# Crystals that contain oxygen and their calculated elastic constant C44 and bulk modulus

CP2K 2026.2 calculations at the rev-vdW-DF2 level were carried out for 15 crystals that contain oxygen, and the resulting elastic constant C44 and bulk modulus are tabulated below.

```
crystal,C44 (GPa),bulk modulus (GPa)
SrTaO3 (cubic perovskite),61,192
SnSiO4 (F-43m),24,98
ZrO2 (CdI2 type),7,47
HfO2 (CdI2 type),12,78
WO3 (P4/nmm),61,174
IrO2 (rutile),112,283
Rb2O (antifluorite),4,26
CdO (rock salt),45,132
BaGeO3 (cubic perovskite),140,136
CaGeO3 (cubic perovskite),132,164
WO2 (rutile),157,299
SrSnO3 (cubic perovskite),85,134
SrO (rock salt),56,88
GeO2 (rutile),130,201
SrGeO3 (cubic perovskite),141,151
```

Where the bulk modulus is higher, the elastic constant C44 is, as a rule, higher too. This tendency is not followed by SrTaO3 and BaGeO3. Although SrTaO3 has the higher bulk modulus (192 GPa against 136 GPa), its elastic constant C44 is lower (61 GPa against 140 GPa).

A further exception is given by IrO2 and SrGeO3. The bulk modulus of IrO2 (283 GPa) is higher than that of SrGeO3 (151 GPa), yet the elastic constant C44 of IrO2 (112 GPa) is lower than that of SrGeO3 (141 GPa). Of all entries, the elastic constant C44 is highest for WO2 (157 GPa) and lowest for Rb2O (4 GPa). The series CaGeO3 132 GPa, SrGeO3 141 GPa, BaGeO3 140 GPa differs only in one element, taken successively further down its group. No steady trend in the elastic constant C44 is seen.